6 crystals that contain manganese with their elastic constant C13 and density, calculated with MACE-MPA-0+D3(BJ) in MACE 0.3.16.

| crystal | C13 (GPa) | density (g/cm³) |
|---|---|---|
| MnZnPCl (R3m) | 0.2 | 3.5 |
| SrMnSeO6 (P312) | 59.7 | 4.6 |
| MnCdSe2 (R3m) | 31.2 | 5.0 |
| La2MnCdO6 (R-3) | 88.0 | 6.9 |
| MnBi2Te2Se2 (R3m) | 30.1 | 7.5 |
| MnBi2Te2Se2 (R-3m) | 31.5 | 7.5 |

No clear link between density and elastic constant C13 appears here.

Some of these crystals exist only on paper, and calculations of this kind cannot tell whether they can be made.